**Calculated lattice parameter c, formation energy, mean nearest-neighbour distance and minimum direct gap of crystals of space group P2/c**

Calculations with rev-vdW-DF2 in VASP gave the lattice parameter c, formation energy, mean nearest-neighbour distance and minimum direct gap of the 9 crystals of space group P2/c shown below.

| crystal | c (Å) | formation energy (eV/atom) | mean nearest-neighbour distance (Å) | minimum direct gap (eV) |
|---|---|---|---|---|
| Cu2SO4 | 8.350 | -0.89 | 1.63 | 1.0 |
| Hg2SO4 | 8.469 | -1.04 | 1.70 | 2.5 |
| Cd2SO4 | 8.366 | -1.27 | 1.73 | 2.4 |
| ZrI4 | 7.047 | -1.28 | 2.79 | 1.8 |
| Zn2SO4 | 8.151 | -1.29 | 1.67 | 3.1 |
| Mg2SO4 | 8.193 | -1.67 | 1.66 | 1.4 |
| ZrBr4 | 6.543 | -1.68 | 2.56 | 2.7 |
| ZrCl4 | 6.205 | -1.98 | 2.40 | 3.5 |
| HfCl4 | 6.155 | -2.00 | 2.38 | 3.9 |

A larger minimum direct gap generally goes with a lower formation energy. Compare Hg2SO4 and Mg2SO4. The minimum direct gap is larger for Hg2SO4 (2.5 eV) than for Mg2SO4 (1.4 eV), while the formation energy is higher for Hg2SO4 (-1.04 eV/atom) than for Mg2SO4 (-1.67 eV/atom). Replacing one element by the next member of its group lowers the minimum direct gap at each step: ZrCl4 3.5 eV, ZrBr4 2.7 eV, ZrI4 1.8 eV. Averaged over the 5 crystals that contain sulfur, the minimum direct gap is 2.1 eV. The remaining crystals average 3.0 eV.